### Crystals that contain strontium: mean nearest-neighbour distance and density

For this exercise I calculated the mean nearest-neighbour distance and density of 9 crystals that contain strontium with MACE-MPA-0, running MACE, and collected the results in the table below. Only the mean atomic mass is not a calculated result here. The formula determines it.

| crystal | mean nearest-neighbour distance (Å) | mean atomic mass (u) | density (g/cm³) |
|---|---|---|---|
| BaSr2Ta3O9 (P4/mmm) | 2.20 | 66.63 | 8.1 |
| SrCaIr3O8 (R3m) | 2.08 | 64.03 | 7.6 |
| SrPb3O4 (I4mm) | 2.35 | 96.65 | 7.1 |
| SrCaZn5Ni5 (Cmm2) | 2.57 | 62.34 | 6.5 |
| BaSr2Nb3O9 (P4/mmm) | 2.21 | 49.02 | 5.9 |
| BaSrAs4O12 (P2/m) | 1.95 | 39.81 | 4.9 |
| SrMg2As2 (P-3m1) | 2.80 | 57.21 | 3.7 |
| SrCa3F8 (Pm-3m) | 2.42 | 29.99 | 3.4 |
| SrO2 (I4_1/amd) | 2.14 | 39.87 | 3.3 |

The mean nearest-neighbour distance ranges from 1.95 Å for BaSrAs4O12 up to 2.80 Å for SrMg2As2. In this table, density and mean nearest-neighbour distance are not related in any clear way.